# Calculated values of outward shift of the neighbours, defect formation energy and maximum shift of a host atom for point defects in crystals that contain antimony

Listed below are the outward shift of the neighbours, defect formation energy and maximum shift of a host atom of 8 point defects in crystals that contain antimony, each computed at the PBE level with the unnamed plane-wave code.

| crystal | crystal structure | defect | mean outward shift of neighbours (Å) | defect formation energy (eV) | max. shift of a host atom (Å) |
|---|---|---|---|---|---|
| GaInSb2 | P-4m2 | Ga-on-Sb antisite, cell of 32 atoms | -0.2 | 1.1 | 0.24 |
| TaRuSb | half-Heusler | Ru-on-Sb antisite, cell of 24 atoms | -0.1 | 3.7 | 0.06 |
| InSbTe3 | P-1 | Sb-on-In antisite, cell of 30 atoms | -0.1 | 0.4 | 0.37 |
| In4Sb3As | P-43m | As-on-In antisite, cell of 32 atoms | 0.0 | 1.2 | 0.08 |
| In2SbAs | P-4m2 | As-on-In antisite (next to 4 As), cell of 32 atoms | 0.0 | 1.5 | 0.05 |
| Ga2In2SbAs3 | R3m | As-on-In antisite (next to 3 As and 1 Sb), cell of 32 atoms | 0.0 | 1.4 | 0.03 |
| Ga4In2Sb5P | Pm | Sb-on-In antisite (next to 1 P and 3 Sb), cell of 24 atoms | 0.1 | 1.2 | 0.38 |
| CrSb2 | I4/mcm | Sb-on-Cr antisite, cell of 24 atoms | 0.1 | 1.4 | 0.19 |

The maximum shift of a host atom ranged from 0.03 Å for the As-on-In antisite in Ga2In2SbAs3 to 0.38 Å for the Sb-on-In antisite in Ga4In2Sb5P. The defect formation energy tended to be lower where the maximum shift of a host atom was larger, with some exceptions. Compared with the As-on-In antisite in Ga2In2SbAs3, the Ru-on-Sb antisite in TaRuSb had a larger maximum shift of a host atom (0.06 Å against 0.03 Å) but a higher defect formation energy (3.7 eV against 1.4 eV), contrary to the trend. The 3 crystals that contain arsenic had a mean maximum shift of a host atom of 0.05 Å, compared with 0.25 Å for the remainder. The defects were treated as neutral. Their energies were taken relative to the pure elements as the reservoir for added or removed atoms.